### Crystals that contain nickel: band gap on the k-point mesh and maximum atomic spin moment

Collected here are 10 crystals that contain nickel together with their band gap on the k-point mesh and maximum atomic spin moment, as calculated in VASP with r2SCAN. The calculations use crystal structures that had already been relaxed with another method, PBE+U. Gaps under 0.1 eV are given as zero.

```
crystal,gap on the k-point mesh (eV),max. spin moment of an atom (μB)
LiVNiF6 (P4_2nm),1.13,1.84
NiMoO4 (C2/m),2.40,1.68
RbK2Ni2F7 (I4/mmm),3.25,1.73
V4Ni2O9F3 (Amm2),0.46,1.64
Ba2NiGe2O7 (P2_12_12),1.93,1.69
Ni3SiO5 (P4/nmm),1.86,1.69
CoNi3Ag4O8 (C2/m),0.00,1.45
NaLiNiF4 (P4_122),3.33,1.76
Rb2Ni3PbF12 (R-3m),0.53,1.75
Ni4Sb2O9 (P2_1),0.00,1.78
```

At 1.84 μB, the maximum atomic spin moment of LiVNiF6 is the largest in the table. At the other end stands CoNi3Ag4O8, whose maximum atomic spin moment of 1.45 μB is the smallest. For these crystals, there is no evident connection between the maximum atomic spin moment and the band gap on the k-point mesh.

The comparison of NaLiNiF4 with Rb2Ni3PbF12 shows that a similar maximum atomic spin moment (1.76 μB and 1.75 μB) does not imply a similar band gap on the k-point mesh (3.33 eV and 0.53 eV). Averaged over the 6 crystals that contain oxygen, the maximum atomic spin moment comes to 1.66 μB. For the remaining crystals the mean is 1.77 μB.